For 15 point defects in crystals that contain platinum, the outward shift of the neighbours, maximum shift of a host atom and defect formation energy were calculated with PET-OMAD-S in UPET. The values are collected in the following table.

```
crystal,crystal structure,defect,mean outward shift of neighbours (Å),max. shift of a host atom (Å),defect formation energy (eV)
Pt2Si,P31m,"Pt-on-Si antisite (site 2 of 2), cell of 27 atoms",0.10,0.243,4.35
Y2Pt2SiTe,R3m,"Y vacancy (10-fold site), cell of 23 atoms",-0.26,0.934,3.70
Pt4SiGe,C2/m,"Si vacancy, cell of 23 atoms",-0.04,0.068,3.37
PdPtSi2,P2_1/m,"Pt vacancy, cell of 31 atoms",-0.09,0.221,2.33
PtBiTe,P2_13,"Bi-on-Pt antisite, cell of 24 atoms",0.23,0.283,2.18
PdPt7Si7Ge,Pm,"Pt vacancy (site 1 of 7), cell of 31 atoms",-0.10,0.326,2.16
Pd5PtSi3,Amm2,"Pd vacancy (site 1 of 3), cell of 35 atoms",-0.07,0.207,1.54
PdPt,P4/mmm,"Pt vacancy, −0.75% biaxial strain in the (001) plane, cell of 31 atoms",-0.04,0.067,1.49
La3Pt3Bi4,I-43d,"Pt vacancy, cell of 39 atoms",-0.06,0.094,1.15
Nb2PtRu,P4/mmm,"Nb-on-Pt antisite, cell of 32 atoms",0.07,0.244,1.06
Al3Pt2,P-3m1,"Pt vacancy, cell of 29 atoms",-0.03,0.080,0.76
La8Pt5Ir,I-4,"Ir-on-Pt antisite (site 2 of 2), cell of 28 atoms",-0.06,0.130,0.70
PtGe2,Pnnm,"Pt-on-Ge antisite, cell of 24 atoms",0.10,0.306,0.41
LiPt,WC type,"Li vacancy, cell of 35 atoms",-0.05,0.102,0.14
PtTeSe,P3m1,"Se-on-Te antisite, cell of 27 atoms",-0.03,0.042,0.01
```

No clear trend connects the defect formation energy with the outward shift of the neighbours among these crystals. The outward shift of the neighbours of the Bi-on-Pt antisite in PtBiTe is 0.23 Å and that of the Pt vacancy in PdPt7Si7Ge is -0.10 Å, a clear difference, even though their defect formation energy is nearly equal at 2.18 eV and 2.16 eV.

Each defect is neutral. Its energy is taken for atoms exchanged with the pure elements.